## Calculated minimum direct gaps of crystals of space group I4/mcm

This table contains minimum direct gaps of 10 crystals of space group I4/mcm. The values come from HSEsol calculations run in VASP. The geometries were taken from a previous relaxation with PBE. The mean atomic mass follows directly from the composition and is not a calculation result.

| crystal | mean atomic mass (u) | minimum direct gap (eV) |
|---|---|---|
| LaAlO3 | 42.8 | 4.991 |
| LaScO3 | 46.4 | 4.644 |
| LaLuO3 | 72.4 | 4.380 |
| Ba3TiO5 | 60.0 | 4.079 |
| Ba3HfO5 | 74.5 | 3.835 |
| SrSnO3 | 50.9 | 2.992 |
| RbBa4Sb3O | 112.9 | 1.664 |
| KBa4Sb3O | 107.7 | 1.649 |
| Ba4NaSb3O | 106.0 | 1.472 |
| MgPbSe2 | 97.4 | 0.384 |

- The data show a tendency for mean atomic mass to decrease as minimum direct gap increases: entries with a larger minimum direct gap mostly have a lower mean atomic mass.
- The tendency does not hold for RbBa4Sb3O compared with MgPbSe2. With minimum direct gap values of 1.664 eV and 0.384 eV, their mean atomic masses are 112.9 u and 97.4 u, so the mean atomic mass of RbBa4Sb3O is higher.
- Of all entries, LaAlO3 shows the largest minimum direct gap (4.991 eV) and MgPbSe2 the smallest (0.384 eV).
- Averaged over the 3 entries that contain lanthanum, the minimum direct gap is 4.672 eV, compared with 2.296 eV for the rest.